The table lists 13 crystals that contain indium. For each, it gives the minimum optical phonon frequency, volume per atom, formation energy and elastic constant C44. All values were calculated with MACE-MPA-0 in MACE.

| crystal | structure | min. optical phonon at Γ (cm⁻¹) | volume per atom (Å³) | formation energy (eV/atom) | C44 (GPa) |
|---|---|---|---|---|---|
| ScGaIn2Te6 | P-6m2 | -81.9 | 33.6 | -0.372 | 4.2 |
| In4Ni7Au | P-6m2 | -66.2 | 15.0 | 0.018 | 10.8 |
| BaInAuAs2 | P3m1 | 44.7 | 28.5 | -0.585 | 14.0 |
| In3AgSb2Se2 | P-4m2 | 30.7 | 32.6 | -0.267 | 19.4 |
| Al4InSb5 | R3m | 31.1 | 31.0 | -0.147 | 19.9 |
| GaInNi2Cu2 | P-6m2 | -54.8 | 13.7 | -0.057 | 21.1 |
| GaIn2As2P | P3m1 | 47.0 | 26.7 | -0.259 | 21.9 |
| In7As2P5 | R3m | 27.3 | 27.5 | -0.231 | 22.4 |
| Cr4InAuSe8 | F-43m | 47.6 | 22.6 | -0.489 | 24.6 |
| AlInCu2O5 | P6_3/mmc | 29.2 | 11.6 | -1.546 | 26.9 |
| Al2Ga3InP6 | P3m1 | 45.7 | 21.8 | -0.443 | 35.1 |
| YInN2 | R-3m | 90.1 | 13.9 | -0.729 | 61.4 |
| AlInO3 | R32 | 148.3 | 10.8 | -2.356 | 79.9 |

Compare the elastic constant C44 with the minimum optical phonon frequency. Crystals with a higher elastic constant C44 mostly have a higher minimum optical phonon frequency too. This is a tendency, not a rule. In7As2P5 and BaInAuAs2 break this trend. In7As2P5 has the higher elastic constant C44 of the two, 22.4 GPa against 14.0 GPa. Yet its minimum optical phonon frequency is lower: 27.3 cm⁻¹ against 44.7 cm⁻¹.

4 of the crystals contain aluminium. Their mean elastic constant C44 is 40.5 GPa. For the others it is 22.2 GPa. AlInO3 has the highest elastic constant C44 in the table, at 79.9 GPa. ScGaIn2Te6 has the lowest, at 4.2 GPa. The table lists frequencies as negative numbers in some rows. By convention, a negative value marks an imaginary frequency. So the structure is not stable in this form.